### Status of the distance to the site's neighbours and change in volume per atom calculations for point defects in crystals that contain zirconium

The table below lists the distance to the site's neighbours and change in volume per atom I have calculated so far for 8 point defects in crystals that contain zirconium, using PET-OMat-S in UPET 0.3.1.

| crystal | crystal structure | defect | mean distance to neighbours (Å) | change in volume (%) |
|---|---|---|---|---|
| Ba3Zr2HfO9 | P4/mmm | Pb-doped, cell of 30 atoms | 3.0196 | -0.2 |
| Ba2ZrTiO6 | Fm-3m | Pb-doped, cell of 40 atoms | 2.9062 | -0.5 |
| Zr5Hf3N8 | P-6m2 | 11.1% Ti | 2.2503 | -0.7 |
| ZrTiN2 | R-3m | 25% W | 2.1779 | -2.3 |
| Ba2ZrNbO6 | Fm-3m | Fe-doped, cell of 40 atoms | 2.1689 | 0.1 |
| ZrHfO4 | P2_1/m | 12.5% N | 2.1677 | 1.2 |
| ZrSO | P2_13 | 12.5% N | 2.0518 | 0.1 |
| Zr3TiO8 | P-43m | Hf-doped, cell of 48 atoms | 1.9972 | 0.6 |

I find the largest distance to the site's neighbours for Pb-doped Ba3Zr2HfO9, at 3.0196 Å, and the smallest distance to the site's neighbours for Hf-doped Zr3TiO8, at 1.9972 Å. As far as I can see, the change in volume per atom tends to run against the distance to the site's neighbours: where the distance to the site's neighbours is larger, the change in volume per atom is usually smaller. I note an exception in Pb-doped Ba3Zr2HfO9 compared with ZrTiN2 with 25% W: its distance to the site's neighbours is larger (3.0196 Å versus 2.1779 Å), while its change in volume per atom is larger (-0.2 % versus -2.3 %).